The table lists 20 crystals that contain nickel with their maximum atomic spin moments, calculated with LDA in VASP 6.6.1. The structures used here had first been relaxed with PBEsol. Unlike the other columns, the mean atomic mass comes directly from the formula, not from the calculations.

\begin{tabular}{lrrr}
\hline
crystal & structure & mean atomic mass (u) & max. spin moment of an atom (μB) \\
\hline
NiPd2Pt & R3m & 116.65 & 0.71 \\
NiPd3 & C2/c & 94.49 & 0.87 \\
Co2NiPt & Amm2 & 92.91 & 1.69 \\
Co2Ni2PdPt & P3m1 & 89.46 & 1.76 \\
NiCu3Pt & R3m & 88.88 & 0.35 \\
FeNiPd2 & P4/mmm & 81.84 & 3.04 \\
Mn2Ni3Pd3 & P4mm & 75.65 & 3.42 \\
CoNiPd & P3m1 & 74.68 & 1.75 \\
Mn3Co2NiGe6 & Cmmm & 64.76 & 1.45 \\
CoNi2Cu2 & R3m & 60.68 & 1.48 \\
TiTaAl3Co6Ni & Pmm2 & 60.17 & 1.22 \\
MnFeNi6 & Fm-3m & 57.87 & 2.96 \\
Fe2CoNi2 & I4mm & 57.60 & 2.61 \\
FeNi & P4/mmm & 57.27 & 2.40 \\
FeNi & P4/nmm & 57.27 & 2.28 \\
MnFe3CoNi3 & Pmm2 & 57.19 & 2.67 \\
Fe2Ni & Cmme & 56.79 & 2.24 \\
Sr2NiWO6 & P4/mbm & 51.38 & 0.46 \\
FeNiB & Fmmm & 41.78 & 1.06 \\
Ti2CoNiO6 & R3 & 30.94 & 2.47 \\
\hline
\end{tabular}

The maximum atomic spin moment does not follow the mean atomic mass in any clear way here.